### Crystals of space group C2/m: formation energy, net spin moment per atom and volume per atom

Listed below are 9 crystals of space group C2/m together with their formation energy, net spin moment per atom and volume per atom, as calculated in VASP 6.6.1 at the PBE+U level. Bear in mind that the mean atomic mass is a property of the formula alone and not an output of the calculations.

```
crystal       formation energy (eV/atom)  net moment per atom (μB)  mean atomic mass (u)  volume per atom (Å³)
V4PbO8                            -2.303                      0.15                  41.5                 14.58
Sr4LaMn5O15                       -2.587                      0.64                  40.2                 11.69
Ti4Cr2Ag3O13                      -2.467                      0.23                  37.6                 11.91
Cr3AlAg4O8                        -1.717                      0.19                  46.4                 11.64
Eu2Zn2P3                          -0.826                      2.00                  75.4                 21.64
Ni3Bi2SbO9                        -1.363                      0.34                  57.3                 12.67
Ca2V2CrO8                         -2.778                      0.31                  27.8                 12.33
CoPb2As2O8                        -1.657                      0.00                  57.8                 16.72
MnCr3Ag4O8                        -1.618                      0.81                  48.1                 12.70
```

There is a tendency, rather than a strict rule, for a higher mean atomic mass to accompany a higher formation energy. Compare Sr4LaMn5O15 with Ti4Cr2Ag3O13. The mean atomic mass is 40.2 u for Sr4LaMn5O15 and 37.6 u for Ti4Cr2Ag3O13, so Sr4LaMn5O15 has the higher mean atomic mass, but its formation energy is lower: -2.587 eV/atom against -2.467 eV/atom. The highest formation energy in the table belongs to Eu2Zn2P3, at -0.826 eV/atom, and the lowest to Ca2V2CrO8, at -2.778 eV/atom.